Calculated maximum shift of a host atom and maximum gap near the Fermi level of hydrogen interstitials

We compute the maximum shift of a host atom and maximum gap near the Fermi level of 16 hydrogen interstitials with LDA, using VASP, and collect the results in the table below.

\begin{tabular}{lrrrr}
\hline
crystal & crystal structure & defect & max. shift of a host atom (Å) & max. gap near the Fermi level (eV) \\
\hline
WO3 & P4/nmm & H interstitial, −0.8\% biaxial strain in the (001) plane, cell of 33 atoms & 0.00 & 0.32 \\
Si3N4 & I-43d & H interstitial, cell of 29 atoms & 0.09 & 3.88 \\
KMgSb & P4/nmm & H interstitial, cell of 25 atoms & 0.10 & 1.04 \\
SiGe5N8 & I-4 & H interstitial, cell of 29 atoms & 0.12 & 2.39 \\
SrAu2Se4 & I4\_1/a & H interstitial, cell of 29 atoms & 0.18 & 0.32 \\
Sc2AlN3 & C2/m & H interstitial, cell of 37 atoms & 0.26 & 0.21 \\
MgZnO2 & P-4m2 & H interstitial, cell of 33 atoms & 0.28 & 1.92 \\
VCd2AsO7 & Cm & H interstitial, cell of 34 atoms & 0.30 & 2.59 \\
MgGa2O4 & spinel & H interstitial, cell of 29 atoms & 0.31 & 3.30 \\
Cs2SnCl6 & Fm-3m & H interstitial, cell of 37 atoms & 0.40 & 1.81 \\
GaP & R-3m & H interstitial, cell of 29 atoms & 0.43 & 0.80 \\
MgZnCd4Se6 & Pm & H interstitial, cell of 25 atoms & 0.48 & 0.78 \\
NaTaO3 & P4/mbm & H interstitial, cell of 31 atoms & 0.52 & 1.13 \\
SnC & zinc blende & H interstitial, cell of 33 atoms & 0.65 & 0.85 \\
Si2GeN4 & P2\_1/m & H interstitial, cell of 29 atoms & 0.69 & 2.48 \\
AlSb & wurtzite & H interstitial, +2.25\% biaxial strain in the (0001) plane, cell of 37 atoms & 1.00 & 0.51 \\
\hline
\end{tabular}

Of all entries, the H interstitial in AlSb shows the largest maximum shift of a host atom, at 1.00 Å, while the H interstitial in WO3 shows the smallest maximum shift of a host atom, at 0.00 Å. No systematic connection between maximum shift of a host atom and maximum gap near the Fermi level appears in these data.